## Crystals that contain lead: volume per atom, formation energy and minimum direct gap

Each row is one of 14 crystals that contain lead. The columns give volume per atom, formation energy and minimum direct gap. Every value was calculated with PBEsol, using VASP.

```
crystal	structure	volume per atom (Å³)	formation energy (eV/atom)	minimum direct gap (eV)
ZrSn2Pb3O9	Cm	14.1	-1.86	2.996
Cs2ZnPbBr6	P4/mmm	35.1	-1.35	1.839
Ba2Ti3PbO9	P4/mmm	12.5	-2.94	1.907
CsPbCl3	Amm2	34.4	-1.56	2.070
CdPbS2	Pmn2_1	23.6	-0.49	1.441
Sr2ZrPbO6	P4mm	14.8	-2.54	1.329
TlPbI3	Cmcm	39.7	-0.79	1.950
SiPbC2	R3m	14.0	0.83	0.810
Pb7Te6Se	C2/m	32.7	-0.39	0.555
Ti2SnPb3O9	Pmm2	13.0	-2.10	1.989
PbS	zinc blende	35.0	-0.29	1.150
HgPb2Te2Se	P3m1	39.3	-0.16	0.560
Ge2PbTe3	P-3m1	28.3	-0.17	0.431
CdGePbSe4	I-4	30.3	-0.33	1.742
```

For formation energy, SiPbC2 leads with 0.83 eV/atom. Ba2Ti3PbO9 comes last with -2.94 eV/atom. The minimum direct gap and the formation energy tend to move in opposite directions. Crystals with a larger minimum direct gap mostly have a lower formation energy. Compare TlPbI3 with Sr2ZrPbO6. The minimum direct gap of TlPbI3 is larger, at 1.950 eV against 1.329 eV. The formation energy of TlPbI3 is higher, at -0.79 eV/atom against -2.54 eV/atom. This breaks the trend. One more case is ZrSn2Pb3O9 against Ba2Ti3PbO9. For minimum direct gap, ZrSn2Pb3O9 has 2.996 eV and Ba2Ti3PbO9 has 1.907 eV. For formation energy, ZrSn2Pb3O9 has -1.86 eV/atom and Ba2Ti3PbO9 has -2.94 eV/atom. ZrSn2Pb3O9 thus combines the larger minimum direct gap with the higher formation energy. A mean formation energy of -2.36 eV/atom holds for the 4 crystals that contain oxygen. The remaining ones average -0.47 eV/atom.